### Bulk modulus, mean nearest-neighbour distance and shear modulus of crystals of space group Pmmm

We use MACE with MACE-MPA-0 to calculate the bulk modulus, mean nearest-neighbour distance and shear modulus of 11 crystals of space group Pmmm. The table shows the results.

```json
[
  {"crystal": "BaSrHfNbO6", "bulk modulus (GPa)": 156, "mean nearest-neighbour distance (Å)": 2.2401, "shear modulus (GPa)": 78},
  {"crystal": "CoNiPt2", "bulk modulus (GPa)": 230, "mean nearest-neighbour distance (Å)": 2.6558, "shear modulus (GPa)": 97},
  {"crystal": "Co3Pt3Mo2", "bulk modulus (GPa)": 252, "mean nearest-neighbour distance (Å)": 2.6400, "shear modulus (GPa)": 130},
  {"crystal": "FePd2Pt3", "bulk modulus (GPa)": 209, "mean nearest-neighbour distance (Å)": 2.7306, "shear modulus (GPa)": 71},
  {"crystal": "HfTiNbVO8", "bulk modulus (GPa)": 192, "mean nearest-neighbour distance (Å)": 2.0013, "shear modulus (GPa)": 88},
  {"crystal": "FeCoNiPd", "bulk modulus (GPa)": 181, "mean nearest-neighbour distance (Å)": 2.5841, "shear modulus (GPa)": 91},
  {"crystal": "Ti3TaSi4", "bulk modulus (GPa)": 148, "mean nearest-neighbour distance (Å)": 2.5904, "shear modulus (GPa)": 58},
  {"crystal": "Nb4AlGa3", "bulk modulus (GPa)": 173, "mean nearest-neighbour distance (Å)": 2.8250, "shear modulus (GPa)": 46},
  {"crystal": "Ta3Nb5", "bulk modulus (GPa)": 176, "mean nearest-neighbour distance (Å)": 2.8330, "shear modulus (GPa)": 21},
  {"crystal": "Al7Ag", "bulk modulus (GPa)": 81, "mean nearest-neighbour distance (Å)": 2.8378, "shear modulus (GPa)": 24},
  {"crystal": "TiSi2SnO8", "bulk modulus (GPa)": 214, "mean nearest-neighbour distance (Å)": 1.8569, "shear modulus (GPa)": 122}
]
```

Of all the crystals here, Al7Ag shows the largest mean nearest-neighbour distance, at 2.8378 Å, while TiSi2SnO8 shows the smallest mean nearest-neighbour distance, at 1.8569 Å. The shear modulus and the mean nearest-neighbour distance mostly move in opposite directions: a higher shear modulus usually comes with a smaller mean nearest-neighbour distance. Co3Pt3Mo2 does not follow this trend. Its shear modulus is higher than that of HfTiNbVO8 (130 GPa against 88 GPa), but its mean nearest-neighbour distance is larger (2.6400 Å against 2.0013 Å). We find a further exception in CoNiPt2 and BaSrHfNbO6. Although CoNiPt2 has the higher shear modulus (97 GPa for CoNiPt2, 78 GPa for BaSrHfNbO6), its mean nearest-neighbour distance of 2.6558 Å is larger than the 2.2401 Å of BaSrHfNbO6.